For this exercise, 7 crystals that contain oxygen were calculated with PBEsol in CP2K, and the table gives their band gap and formation energy. The mean atomic mass is taken from the formula, not computed in the calculations.

| crystal | mean atomic mass (u) | band gap (eV) | formation energy (eV/atom) |
|---|---|---|---|
| Sr2ZrSnO6 (Fm-3m) | 48 | 4.08 | -2.7670 |
| VSbO4 (P4/nbm) | 39 | 0.49 | -1.8463 |
| NbWO5 (Pmc2_1) | 51 | 0.00 | -2.3081 |
| BaZrAl2O6 (P4/mmm) | 38 | 1.68 | -2.9660 |
| CuAuO2 (R-3m) | 73 | 0.00 | -0.0259 |
| Ba2SrHf3O9 (Cmmm) | 69 | 3.56 | -3.5308 |
| BaNb2PbO6 (P4/mmm) | 63 | 0.00 | -2.5074 |

If we order the crystals by band gap, the formation energy mostly falls along the list. Not every pair follows this. Although VSbO4 has a larger band gap than BaNb2PbO6 (0.49 eV against 0.00 eV), its formation energy is higher (-1.8463 eV/atom against -2.5074 eV/atom).